### The density of states near the Fermi level and net spin moment per atom of crystals that contain oxygen from calculation

Calculations with SIESTA 5.4.2 at the BLYP level supply the density of states near the Fermi level and net spin moment per atom of the 6 crystals that contain oxygen assembled in the table. Unlike the other entries, the mean atomic mass is taken from the formula rather than from the calculations.

```
crystal,structure,mean atomic mass (u),DOS within 0.2 eV of the Fermi level (states/eV per atom),net moment per atom (μB)
Mg2CuO3,Immm,26.69,0.584,0.00
HfVO4,Cmmm,48.90,0.445,0.17
NbVO4,Cmmm,34.64,0.609,0.32
TiHClO,Pmm2,25.08,0.312,0.40
Mn2CoSnO6,R3,38.35,0.400,0.90
Mn2FeSnO6,R3,38.04,0.723,1.19
```

No consistent connection between the density of states near the Fermi level and the mean atomic mass emerges from these data. The density of states near the Fermi level spans the range from 0.312 states/eV per atom for TiHClO to 0.723 states/eV per atom for Mn2FeSnO6.